For 13 crystals that contain nitrogen, the table reports the minimum optical phonon frequency, density and shear modulus. These are calculated values: MACE 0.3.16 was used with MACE-MPA-0 throughout.

```
crystal      structure  min. optical phonon at Γ (cm⁻¹)  density (g/cm³)  shear modulus (GPa)
Zr3Si3N8           P-6                           −211.9             4.12                 13.8
La8Te3Se3N4         Pm                             22.8             6.04                 24.1
Zn3N2O8         P2_1/c                             11.0             4.30                 30.6
Ga3B3AsN5           Cm                             80.0             4.59                 45.1
YN            P6_3/mmc                            126.2             4.92                 49.5
Zr5SnN8           R-3m                             35.1             5.90                 55.6
HfSiN2O             Cm                            114.5             5.82                 58.7
Ta2RuCN2            Cm                             75.7            12.24                 66.9
TiCrN2            P2/m                             60.9             5.98                 93.2
InB3N4           P-43m                            232.6             5.18                 99.2
AlGa4N5           C2/m                            114.6             6.60                121.5
VWN2              Imm2                            161.5            11.61                143.6
Ti3Nb2C2N3        Imm2                            113.2             6.36                158.7
```

Crystals with a higher shear modulus mostly have a higher minimum optical phonon frequency as well, though not in every case. TiCrN2 and YN go against this tendency. The shear modulus of TiCrN2 (93.2 GPa) is higher than that of YN (49.5 GPa), yet its minimum optical phonon frequency (60.9 cm⁻¹) is lower than the minimum optical phonon frequency of YN (126.2 cm⁻¹). Ti3Nb2C2N3 has the highest shear modulus in this set, 158.7 GPa, while Zr3Si3N8 has the lowest, 13.8 GPa. A few of the phonon frequencies below carry a negative sign. This means they are imaginary, so the structure in question is not stable as it stands.